This table collects calculated shear modulus, longitudinal speed of sound and density for 11 crystals of space group Pmmn. The method throughout is PET-OMat-S, and the program is UPET.

```
crystal	shear modulus (GPa)	longitudinal speed of sound (km/s)	density (g/cm³)
ScInN2	101	7.0	6.3
VNi3	89	6.2	8.4
WSiGe	137	5.8	10.8
CoCu	68	5.3	9.0
TaVNi4	66	5.3	10.4
NiCu2Sn	40	4.4	9.2
CoCu2Sn	36	4.4	9.2
InAs	37	4.0	6.7
CuAg	25	3.9	9.5
Cu3Bi	29	3.5	10.1
Cu3Pb	18	3.0	10.2
```

The highest shear modulus in the table belongs to WSiGe (137 GPa). The lowest shear modulus belongs to Cu3Pb (18 GPa). Broadly, the longitudinal speed of sound follows the shear modulus: a higher shear modulus mostly goes with a higher longitudinal speed of sound. Compare WSiGe with ScInN2: the shear modulus of WSiGe is higher (137 GPa against 101 GPa), while its longitudinal speed of sound is lower (5.8 km/s against 7.0 km/s). This runs against the tendency. The 6 crystals that contain copper have a mean shear modulus of 36 GPa. For the others the mean is 86 GPa.